## Table of transverse speed of sound, mean nearest-neighbour distance and shear modulus for crystals of space group Cm

This memo reports transverse speed of sound, mean nearest-neighbour distance and shear modulus for 10 crystals of space group Cm. All values come from PBEsol calculations in the unnamed code.

```
crystal      transverse speed of sound (km/s)  mean nearest-neighbour distance (Å)  shear modulus (GPa)
B6PN5                                    9.33                                 1.60                  295
TaAl2SbO8                                3.71                                 1.86                   78
Ga3InO6                                  2.94                                 1.88                   52
AlGa3PN3                                 4.06                                 2.01                   81
Sc3AlGaInN6                              4.79                                 2.15                  128
ZnCu2SiSeS3                              2.81                                 2.22                   35
Si6GeSn                                  3.93                                 2.38                   53
ZnHg3Se4                                 1.46                                 2.55                   16
Al2Ga2Sb3As                              2.59                                 2.55                   32
WMoSiGe3                                 3.98                                 2.64                  159
```

B6PN5 has the highest transverse speed of sound in the table, at 9.33 km/s, and ZnHg3Se4 the lowest, at 1.46 km/s. Crystals with a higher transverse speed of sound mostly have a higher shear modulus as well. One exception is AlGa3PN3 compared with WMoSiGe3. Its transverse speed of sound is higher (4.06 km/s against 3.98 km/s), while its shear modulus is lower (81 GPa against 159 GPa).